Crystals that contain thorium: formation energy, density and mean nearest-neighbour distance

The table lists the formation energy, density and mean nearest-neighbour distance of 7 crystals that contain thorium. All values were calculated with r2SCAN+SOC in the unnamed code.

| crystal | structure | formation energy (eV/atom) | density (g/cm³) | mean nearest-neighbour distance (Å) |
|---|---|---|---|---|
| ThPb | P4/mmm | −0.436 | 12.2 | 3.42 |
| ThPb | CsCl type | −0.356 | 12.1 | 3.40 |
| ThBi | CsCl type | −0.625 | 12.0 | 3.41 |
| ThPb | R-3m | −0.301 | 12.0 | 3.44 |
| ThPb | I4_1/amd | −0.387 | 11.9 | 3.30 |
| ThBi | NiAs type | −0.668 | 10.4 | 3.28 |
| ThCd2 | P6/mmm | −0.207 | 9.9 | 3.07 |

ThPb (P4/mmm) has the highest density in the table, at 12.2 g/cm³. ThCd2 has the lowest, at 9.9 g/cm³. The mean nearest-neighbour distance and the density tend to rise together. Some crystals do not follow this. Compare ThPb (R-3m) with ThPb (CsCl type). The mean nearest-neighbour distance of ThPb (R-3m) is larger, at 3.44 Å versus 3.40 Å. Its density, at 12.0 g/cm³ versus 12.1 g/cm³, is lower all the same.